### Results for the lattice parameter a and lattice parameter b of crystals of space group Cc that contain oxygen

Calculations with PBEsol in CP2K gave the lattice parameter a and lattice parameter b for 7 crystals of space group Cc that contain oxygen, which are tabulated below.

| crystal | a (Å) | b (Å) |
|---|---|---|
| TiGeN2O | 9.872 | 6.02 |
| TiSiN2O | 9.579 | 5.81 |
| ZrSiN2O | 10.179 | 5.68 |
| WSnO5 | 13.217 | 4.87 |
| SnSiO4 | 9.582 | 5.05 |
| SiGeN2O | 9.184 | 5.66 |
| SiSnN2O | 9.676 | 5.96 |

The lattice parameter a and the lattice parameter b did not follow each other in any evident way. The calculations placed WSnO5 at the top of the range in lattice parameter a, with 13.217 Å, and SiGeN2O at the bottom, with 9.184 Å.